Crystals that contain iridium and their calculated Fermi velocity, mean nearest-neighbour distance and density of states near the Fermi level

Calculated values of the Fermi velocity, mean nearest-neighbour distance and density of states near the Fermi level are reported here for 6 crystals that contain iridium. All calculations used RPBE as implemented in GPAW.

| crystal | structure | mean Fermi velocity (×10⁵ m/s) | mean nearest-neighbour distance (Å) | DOS within 0.2 eV of the Fermi level (states/eV per atom) |
|---|---|---|---|---|
| IrSn | NiAs type | 7.121 | 2.7362 | 0.4 |
| IrMo | R-3m | 6.089 | 2.7672 | 0.8 |
| IrMo | WC type | 5.537 | 2.7623 | 0.8 |
| AlCuIr | half-Heusler | 4.762 | 2.4870 | 0.5 |
| NiIrSi2 | P4mm | 4.356 | 2.3866 | 0.4 |
| IrMo | CsCl type | 3.833 | 2.7311 | 2.0 |

In terms of mean nearest-neighbour distance, IrMo (R-3m) (2.7672 Å) and NiIrSi2 (2.3866 Å) mark the two ends of the range. Fermi velocity and mean nearest-neighbour distance broadly go together in this set, with a higher Fermi velocity usually matched by a larger mean nearest-neighbour distance. The tendency does not hold for IrSn compared with IrMo (R-3m). Although the Fermi velocity of IrSn is higher, 7.121 ×10⁵ m/s as opposed to 6.089 ×10⁵ m/s, its mean nearest-neighbour distance of 2.7362 Å is smaller than the 2.7672 Å of IrMo (R-3m).